## Overview of crystals that contain silicon with calculated formation energy and mean nearest-neighbour distance

The table lists the formation energy and mean nearest-neighbour distance of 12 crystals that contain silicon, calculated with PBE in GPAW 26.7.0.

```
crystal             structure  formation energy (eV/atom)  mean nearest-neighbour distance (Å)
Ti3Pt3SiGe2            C222_1                       -0.88                                 2.56
Co4SiGe                 P-6m2                       -0.20                                 2.33
Ta3NbSi4                 Pmm2                       -0.30                                 2.67
ZrTaSi2                Pmc2_1                       -0.66                                 2.55
GeSiO3       cubic perovskite                       -1.63                                 1.96
SiGeSn2                    Pm                        0.09                                 2.55
Zr3Si5Ge8                Pmm2                        0.22                                 2.46
SiGe6O8                P6_3mc                       -1.45                                 1.85
Si2GeC                    R3m                        0.38                                 2.06
LaPt2Si2               P4/nmm                       -1.09                                 2.64
ZnSiSe3                   R3c                       -0.25                                 2.45
ZnCo3Si5                 P3m1                       -0.33                                 2.32
```

The formation energy ranges from -1.63 eV/atom for GeSiO3 to 0.38 eV/atom for Si2GeC. Across these crystals, knowing the formation energy tells little about the mean nearest-neighbour distance.